## Films that contain molybdenum compared by work function and density of states near the Fermi level

The table lists the work function and density of states near the Fermi level of 7 films that contain molybdenum. All values were calculated with optB88-vdW in VASP. All geometries had been optimized with PBE before this work.

| crystal | crystal structure | film | work function (eV) | DOS within 0.2 eV of the Fermi level (states/eV per atom) |
|---|---|---|---|---|
| NbW2Mo4(001) | – | 10 Å, Nb at the surface | 3.7 | 0.9 |
| TaW2Mo4(001) | – | 10 Å, Ta at the surface | 3.9 | 0.9 |
| NbMo(100) | Cmmm | 9.7 Å | 4.0 | 1.3 |
| W2Mo5(001) | – | 10 Å, Mo at the surface | 4.1 | 0.9 |
| Mo2C(010) | Pbcn | 12.1 Å | 4.4 | 0.7 |
| WMoSi4(100) | Cmmm | 11.4 Å | 4.5 | 0.5 |
| Ta4V3Mo2C9(001) | – | 14 Å, Mo at the surface | 4.6 | 0.5 |

The density of states near the Fermi level largely runs against the work function. Crystals with a larger work function mostly show a lower density of states near the Fermi level. Compare NbMo(100) with NbW2Mo4(001). The work function of NbMo(100) is larger, at 4.0 eV against 3.7 eV. But its density of states near the Fermi level is higher, at 1.3 states/eV per atom against 0.9 states/eV per atom.